## Calculated mean nearest-neighbour distance and work function of films that contain mercury

Calculations were carried out with GPAW 26.7.0 at the PBEsol level for 9 films that contain mercury. The mean nearest-neighbour distance and work function obtained are listed below.

```
crystal,crystal structure,film,mean nearest-neighbour distance (Å),work function (eV)
MgHgS2(110),–,"11 Å, Hg at the surface",2.6141,4.9
K5Zn2Hg8(110),–,"11 Å, Zn at the surface",3.0302,2.8
Ti2HgSn(110),Pmmm,9.7 Å,2.8653,4.3
KHg2(110),–,"11 Å, Hg at the surface",3.1581,2.8
Ti6HgSn3Pb2(110),–,"7 Å, Pb at the surface",2.8439,4.1
NaScCdHg(110),P4mm,9.8 Å,2.9412,3.5
Zn3HgPt2(001),–,"7 Å, Hg at the surface",2.5468,4.5
K5In2Hg8(110),–,"11 Å, In at the surface",3.1042,3.1
Mg2ZnHgO4(110),–,"8 Å, Hg at the surface",2.0881,3.5
```

Where the mean nearest-neighbour distance is larger, the work function is mostly smaller. Ti2HgSn(110) goes against this: its mean nearest-neighbour distance is larger than that of Mg2ZnHgO4(110) (2.8653 Å against 2.0881 Å), yet its work function is larger (4.3 eV against 3.5 eV). The mean work function is 2.9 eV for the 3 crystals that contain potassium and 4.1 eV for those that do not.